**Effective hole mass and minimum direct gap, computed for crystals of three elements**

Calculations with PBE in CP2K 2026.2 gave the effective hole mass and minimum direct gap of 12 crystals of three elements shown in the table. Structure relaxation was carried out with PBEsol prior to the calculations reported here. The mean atomic mass listed for each crystal follows directly from its formula.

```
crystal           hole mass (mₑ)  minimum direct gap (eV)  mean atomic mass (u)
Y2Si2O7 (C2/m)              2.58                      5.0                  31.5
Si4GeC5 (P3m1)              0.57                      3.1                  24.5
Al2InN3 (Cmc2_1)            0.58                      2.3                  35.1
ScBi3O6 (P3m1)              0.62                      1.6                  76.8
Sc5AlN6 (Cm)                0.37                      1.6                  28.0
YGa3N4 (Amm2)               1.31                      1.5                  44.3
Ca4As2O (I4/mmm)            0.33                      1.4                  46.6
Mg6ZnSe7 (R-3m)             0.62                      1.4                  54.6
YTlO3 (R32)                 1.91                      1.4                  68.3
Al5As2P3 (Imm2)             0.41                      1.3                  37.8
VGaO4 (Cmmm)                1.80                      0.4                  30.8
Au8SO3 (P-42m)              0.24                      0.4                 138.0
```

The largest value of effective hole mass belongs to Y2Si2O7 (2.58 mₑ), the smallest to Au8SO3 (0.24 mₑ). There is no evident relation between effective hole mass and minimum direct gap among these crystals. Crystals that contain yttrium (3 entries) have a mean effective hole mass of 1.93 mₑ, the others one of 0.62 mₑ.